**Crystals of space group P3m1 that contain sulfur: effective hole mass, effective electron mass and minimum direct gap**

Table of effective hole mass, effective electron mass and minimum direct gap for 14 crystals of space group P3m1 that contain sulfur. The calculations were done in VASP with r2SCAN. The structures used here were relaxed with PBE+D3(BJ) first. The mean atomic mass is not a calculated result. It follows directly from the formula.

| crystal | mean atomic mass (u) | hole mass (mₑ) | electron mass (mₑ) | minimum direct gap (eV) |
|---|---|---|---|---|
| TiSn4SeS9 | 59.3 | 0.21 | 0.835 | 0.539 |
| TiSnS4 | 49.1 | 0.77 | 0.809 | 0.832 |
| AlGa2InS4 | 51.2 | 0.62 | 0.693 | 2.003 |
| Zr2SeS3 | 59.6 | 0.33 | 0.656 | 1.334 |
| Mo4SeS7 | 57.3 | 0.90 | 0.631 | 1.363 |
| WMo3Se5S3 | 80.2 | 1.05 | 0.605 | 0.540 |
| Mo2SeS3 | 61.2 | 0.74 | 0.563 | 1.431 |
| Zr4Se3S5 | 63.5 | 0.28 | 0.544 | 0.927 |
| HfSeS | 96.5 | 0.33 | 0.536 | 1.904 |
| HfSnSe3S | 94.4 | 0.30 | 0.389 | 1.550 |
| Sn4Se3S5 | 72.7 | 0.60 | 0.354 | 1.250 |
| GaIn3Se2S2 | 79.5 | 0.30 | 0.155 | 0.916 |
| Ga4TeSe2S | 74.6 | 0.31 | 0.145 | 0.976 |
| In4Te2SeS | 103.2 | 0.17 | 0.100 | 0.607 |

Roughly speaking, effective electron mass runs against mean atomic mass: a higher mean atomic mass mostly goes with a smaller effective electron mass. HfSeS and Ga4TeSe2S don't fit this. The mean atomic mass of HfSeS is higher (96.5 u vs. 74.6 u), but its effective electron mass of 0.536 mₑ is larger than the 0.145 mₑ of Ga4TeSe2S.